**Crystals of space group P1: volume per atom and density**

The entries in the table are the volume per atom and density of 8 crystals of space group P1, computed with r2SCAN in the unnamed code.

| crystal | volume per atom (Å³) | density (g/cm³) |
|---|---|---|
| B3PC6N2 | 6.7 | 3.4 |
| Zn4Si3GeN8 | 11.1 | 5.0 |
| Al3Co8Si5 | 11.1 | 6.5 |
| GaInSiGeO7 | 11.4 | 5.2 |
| Sc7Ga5Ge6O30 | 12.0 | 4.6 |
| SiGe2SnO8 | 15.5 | 3.8 |
| PtSi3P2 | 17.1 | 5.5 |
| Ge3SnSe2S6 | 26.4 | 3.6 |

The highest density in the table belongs to Al3Co8Si5 (6.5 g/cm³), the lowest to B3PC6N2 (3.4 g/cm³). If the crystals are sorted by volume per atom, their density shows no clear pattern. It is useful to keep in mind that density equals the mean atomic mass over the volume per atom. If the mass is given in u and the volume in Å³, a factor of 1.6605 converts the result to g/cm³.